A data brief on crystals of three elements: density, net spin moment per atom, formation energy and volume per atom

We calculated the density, net spin moment per atom, formation energy and volume per atom of 9 crystals of three elements with vdW-DF, using SIESTA 5.4.2. The results are summarized in the table.

```
crystal          density (g/cm³)  net moment per atom (μB)  formation energy (eV/atom)  volume per atom (Å³)
LiV2O4 (spinel)              3.9                     0.423                      -2.576                 10.57
TiVO4 (Imm2)                 3.8                     0.167                      -2.983                 11.74
Cu2P2O7 (C2/m)               3.9                     0.000                      -1.598                 11.76
VWO5 (Cc)                    6.4                     0.143                      -2.419                 11.60
LiV2O4 (P2/m)                3.8                     0.428                      -2.513                 10.75
TiVO4 (Pmn2_1)               4.2                     0.167                      -2.929                 10.69
LiV2O4 (P2_1/m)              3.6                     0.428                      -2.518                 11.46
TiVO4 (I-4m2)                3.9                     0.167                      -2.979                 11.62
TiTaO4 (Pmn2_1)              6.9                     0.116                      -3.095                 11.76
```

The 3 crystals that contain lithium have a mean net spin moment per atom of 0.426 μB, while the others have a mean of 0.127 μB. In most cases, a crystal whose net spin moment per atom is larger has a smaller volume per atom. The trend does not hold for TiVO4 (Imm2) and VWO5. Although TiVO4 (Imm2) has a larger net spin moment per atom (0.167 μB versus 0.143 μB), its volume per atom is larger, at 11.74 Å³ compared with 11.60 Å³. LiV2O4 (P2_1/m) and TiVO4 (Pmn2_1) likewise depart from the pattern. The net spin moment per atom is larger for LiV2O4 (P2_1/m) (0.428 μB) than for TiVO4 (Pmn2_1) (0.167 μB), whereas the volume per atom is larger for LiV2O4 (P2_1/m) (11.46 Å³) than for TiVO4 (Pmn2_1) (10.69 Å³).